**Calculated mean nearest-neighbour distance and surface energy for films with (110) faces that contain sulfur**

We calculated the mean nearest-neighbour distance and surface energy of 15 films with (110) faces that contain sulfur with PET-OMat-S. The runs were done in UPET 0.3.1. The table below collects the results.

\begin{tabular}{lrrrr}
\hline
crystal & crystal structure & film & mean nearest-neighbour distance (Å) & surface energy (J/m²) \\
\hline
LiGaS2(110) & Pna2\_1 & 10.1 Å & 2.2676 & 0.579 \\
YPbPS(110) & P4/mmm & 5.8 Å & 2.7423 & 0.363 \\
NiCuSe2S2(110) & P2/m & 8.7 Å & 2.2824 & 0.178 \\
PbS(110) & rock salt & 8.5 Å & 2.7587 & 0.247 \\
Pb5TeS4(110) & I4/m & 20.1 Å & 2.8498 & 0.236 \\
TaAgS3(110) & Cmcm & 9.9 Å & 2.4333 & 0.708 \\
Sr2SeS(110) & P4/mmm & 12.4 Å & 3.0353 & 0.344 \\
GaCuS2(110) & I-42d & 5.7 Å & 2.2480 & 0.409 \\
ReMoTe2S2(110) & Imm2 & 10.0 Å & 2.4781 & 0.546 \\
BaS(110) & rock salt & 6.8 Å & 3.1505 & 0.700 \\
HoS(110) & rock salt & 3.9 Å & 2.6180 & 0.971 \\
Pb5Se4S(110) & I4/mmm & 9.1 Å & 2.9925 & 0.210 \\
Zn3SO2(110) & Cmc2\_1 & 10.4 Å & 2.0262 & 0.530 \\
Sn2SeS3(110) & Imm2 & 5.2 Å & 2.5206 & 0.249 \\
NaCr2S4(110) & P2/m & 6.0 Å & 2.3275 & 0.398 \\
\hline
\end{tabular}

No systematic dependence of the mean nearest-neighbour distance on the surface energy appears in these data. TaAgS3(110) and BaS(110) have nearly the same surface energy, at 0.708 J/m² and 0.700 J/m². Their mean nearest-neighbour distances differ clearly, at 2.4333 Å and 3.1505 Å.